## Effective electron mass and minimum direct gap in a set of crystals that contain mercury

The 10 crystals that contain mercury in the table below are compared by their effective electron mass and minimum direct gap, which were computed with CP2K 2026.2 at the LDA level. All calculations were done on structures that had previously been relaxed with PBEsol. The column for mean atomic mass follows from the formula alone and is therefore not a calculated result.

```
crystal       structure  electron mass (mₑ)  minimum direct gap (eV)  mean atomic mass (u)
MgZn4Hg3S8           Pm                0.09                      0.5                  71.5
MgZnHgTe3          Imm2                0.06                      0.7                 112.2
MgZn3HgS5           R3m                0.13                      0.8                  58.1
Zr2CdHgS6           R32                0.38                      1.1                  68.8
Mg2Zn3HgTe6        P3m1                0.07                      0.5                 100.9
ZnHgPb2S4            Cm                0.20                      0.8                 101.1
Hg6Pb2Te6SeS        R3m                0.24                      0.7                 155.9
Mg2Hg3Te5          Imm2                0.03                      0.3                 128.8
MgHgGeSnO6           R3                0.20                      1.2                  51.2
Na4HgP2            R-3m                0.21                      1.0                  50.6
```

In most cases, the crystals with a larger effective electron mass are also the ones whose minimum direct gap is larger, so the two properties tend to rise together. When Hg6Pb2Te6SeS and MgHgGeSnO6 are compared, the tendency is reversed: Hg6Pb2Te6SeS has the larger effective electron mass, 0.24 mₑ against 0.20 mₑ, yet its minimum direct gap is smaller, 0.7 eV against 1.2 eV. The 6 crystals that contain magnesium have a mean effective electron mass of 0.10 mₑ, compared with 0.26 mₑ for the rest.